For 9 crystals that contain selenium, the volume per atom, minimum direct gap and density were calculated with r2SCAN0 using VASP, and the results are collected in the table below.

\begin{tabular}{lrrrr}
\hline
crystal & structure & volume per atom (Å³) & minimum direct gap (eV) & density (g/cm³) \\
\hline
ZnAg2GeSe2S2 & Fmm2 & 22.95 & 2.041 & 5.2 \\
ZnCu2GeSe2S2 & Fmm2 & 20.06 & 2.181 & 5.0 \\
InCuSe2 & I-42d & 24.42 & 1.762 & 5.7 \\
Li2HgSiSe4 & I-42m & 23.58 & 3.247 & 4.9 \\
ScRhSe & half-Heusler & 18.12 & 0.922 & 6.9 \\
Cu2HgSiSe4 & I-42m & 22.33 & 1.897 & 6.2 \\
Au2HgSiSe4 & I-42m & 24.96 & 0.884 & 7.8 \\
GaAgSe2 & P-4m2 & 24.54 & 1.925 & 5.7 \\
Cu2Se & Pn-3m & 23.46 & 3.844 & 4.9 \\
\hline
\end{tabular}

The minimum direct gap ranges from 0.884 eV for Au2HgSiSe4 up to 3.844 eV for Cu2Se. Taken as a whole, the table suggests that a smaller minimum direct gap usually accompanies a higher density. One departure from the trend involves Cu2HgSiSe4 and InCuSe2. The density is 6.2 g/cm³ for Cu2HgSiSe4 and 5.7 g/cm³ for InCuSe2, whereas the minimum direct gap is 1.897 eV and 1.762 eV respectively, so the minimum direct gap of Cu2HgSiSe4 is larger despite its higher density.